Listed here are 10 point defects in crystals that contain silicon together with their maximum gap near the Fermi level and defect formation energy, which were computed with PBE using VASP 6.6.1.

| crystal | crystal structure | defect | max. gap near the Fermi level (eV) | defect formation energy (eV) |
|---|---|---|---|---|
| RbAlSiO4 | P6_3 | Rb vacancy, cell of 41 atoms | 4.6 | 4.569 |
| Hf2SiSnO8 | Cmm2 | Si-on-Hf antisite (site 1 of 2), cell of 24 atoms | 2.0 | 4.289 |
| Si3SnO8 | Cmmm | O vacancy (next to 3 Si), cell of 23 atoms | 2.0 | 5.917 |
| Zn2SiO4 | I-42d | Zn interstitial, cell of 29 atoms | 1.7 | 4.159 |
| SiGeS4 | I-4 | Si-on-S antisite, cell of 30 atoms | 1.3 | 2.766 |
| K2BaSi4 | Ima2 | Ba vacancy (16-fold site), cell of 27 atoms | 0.8 | 2.582 |
| SiC7 | P-42m | Si vacancy, −1% biaxial strain in the (001) plane, cell of 31 atoms | 0.8 | 7.354 |
| ZnSiN2 | P3m1 | Zn interstitial, cell of 37 atoms | 0.7 | 5.386 |
| SiC | P3m1 | Si vacancy (site 3 of 5), cell of 39 atoms | 0.4 | 6.761 |
| HfSiC2 | R3m | C interstitial, +2.25% biaxial strain in the (0001) plane, cell of 29 atoms | 0.3 | 1.467 |

No consistent pattern links the defect formation energy to the maximum gap near the Fermi level among the crystals listed. Of all the crystals in the table, the Rb vacancy in RbAlSiO4 shows the largest maximum gap near the Fermi level (4.6 eV) and the C interstitial in HfSiC2 the smallest (0.3 eV). For the 4 crystals that contain oxygen, the mean maximum gap near the Fermi level comes to 2.6 eV, and for the others to 0.7 eV. Each defect is taken as neutral, and its energy is referred to the pure elements as the source and sink of atoms.